### Effective hole mass and band gap of crystals that contain calcium

Effective hole mass and band gap were calculated for 6 crystals that contain calcium with PW91 in GPAW and are collected below. Geometry from a prior relaxation with PBEsol. Note on mean atomic mass: derived from the formula only.

| crystal | structure | mean atomic mass (u) | hole mass (mₑ) | band gap (eV) |
|---|---|---|---|---|
| CaCO3 | R-3c | 20.0 | 2.57 | 5.12 |
| SrCaTi2O6 | P4mm | 31.9 | 1.40 | 1.89 |
| BaCaTi2O6 | P4mm | 36.9 | 1.42 | 1.82 |
| CaZnCd2O4 | Amm2 | 49.3 | 0.46 | 0.61 |
| Ca3PbTe4 | Pm-3m | 104.7 | 0.14 | 1.28 |
| CaPb3Te4 | Pm-3m | 146.5 | 0.11 | 0.86 |

The largest band gap belongs to CaCO3 (5.12 eV) and the smallest to CaZnCd2O4 (0.61 eV). Crystals with a larger band gap mostly have a lower mean atomic mass. Ca3PbTe4 vs CaZnCd2O4: the band gap of Ca3PbTe4 is larger (1.28 eV vs 0.61 eV), its mean atomic mass higher (104.7 u vs 49.3 u). Contrary to the trend.

As usual for PW91, the band gaps here are likely smaller than measured.